### Maximum atomic spin moment and distance to the site's neighbours of point defects in crystals that contain zinc: calculated values

Using VASP 6.6.1 with PBEsol, I calculated the maximum atomic spin moment and distance to the site's neighbours of 12 point defects in crystals that contain zinc, and these are the values.

```
crystal     crystal structure                      defect  max. spin moment of an atom (μB)  mean distance to neighbours (Å)
ZnSe2                    Pa-3  Br-doped, cell of 24 atoms                              0.37                             2.72
ZnNi                   P4/mmm                    12.5% Fe                              2.09                             2.55
Zn2PHO5                   P-1                    12.5% Sb                              0.34                             2.39
Cu2ZnSnSe4                I-4   V-doped, cell of 32 atoms                              1.26                             2.38
Y4MgZnS8                F-43m                     12.5% P                              0.27                             2.34
Mg4ZnO5                  R-3m  Ag-doped, cell of 40 atoms                              0.40                             2.24
MgZnSn4O10               Amm2                       10% N                              0.34                             2.13
Mg2Zn3O5                 Imm2                       10% N                              0.43                             1.99
MgZnO2                   P3m1  Cu-doped, cell of 32 atoms                              0.57                             1.98
Sc2ZnSnO6                  R3   V-doped, cell of 40 atoms                              0.92                             1.95
ZnCoO3                    R-3  Ga-doped, cell of 40 atoms                              0.65                             1.93
Mg3ZnSi4N8                 P1                     6.25% O                              0.19                             1.74
```

I find no clear link between the distance to the site's neighbours and the maximum atomic spin moment in this set. With a distance to the site's neighbours of 2.39 Å for Zn2PHO5 with 12.5% Sb and 2.38 Å for V-doped Cu2ZnSnSe4, the two are close, yet the maximum atomic spin moment differs clearly: 0.34 μB against 1.26 μB.